### A table of maximum atomic spin moment and maximum gap near the Fermi level for point defects in crystals that contain lithium

For 12 point defects in crystals that contain lithium, the maximum atomic spin moment and maximum gap near the Fermi level were calculated with HSE06 using VASP 6.6.1, and the results are given below. The crystal structures had been relaxed with r2SCAN before these calculations.

```
crystal	crystal structure	defect	max. spin moment of an atom (μB)	max. gap near the Fermi level (eV)
Li2MnN2	P-3m1	4.17% C	3.16	1.27
Li6VCl8	Fm-3m	Cl vacancy (5-fold site), cell of 29 atoms	2.92	2.25
LiTaO3	R3c	Al-doped, cell of 40 atoms	0.53	2.77
Li3AlGa2O6	C2/m	Li vacancy (site 2 of 2), cell of 35 atoms	0.16	5.70
LiC	Immm	P-doped, cell of 32 atoms	0.22	2.68
LiCrO2	R-3m	P-doped, cell of 28 atoms	2.88	2.29
LiZnPS4	I-4	Ge-doped, cell of 35 atoms	0.11	3.74
LiNbO3	R3c	Ga-doped, cell of 40 atoms	0.53	2.57
LiVMnO4	Cmcm	12.5% N	4.20	0.88
LiO	P6_3/mmc	Fe-doped, cell of 72 atoms	0.64	1.59
Li2Se	antifluorite	As-doped, cell of 48 atoms	0.30	3.01
Li3ClO	Pm-3m	N-doped, cell of 40 atoms	0.55	3.21
```

As a tendency, the maximum gap near the Fermi level decreases as the maximum atomic spin moment increases, so crystals with a larger maximum atomic spin moment mostly show a smaller maximum gap near the Fermi level. The tendency does not hold for N-doped Li3ClO and P-doped LiC. Although the maximum atomic spin moment of N-doped Li3ClO is larger (0.55 μB against 0.22 μB), its maximum gap near the Fermi level is larger (3.21 eV against 2.68 eV). The maximum atomic spin moment ranges from 0.11 μB for Ge-doped LiZnPS4 to 4.20 μB for LiVMnO4 with 12.5% N.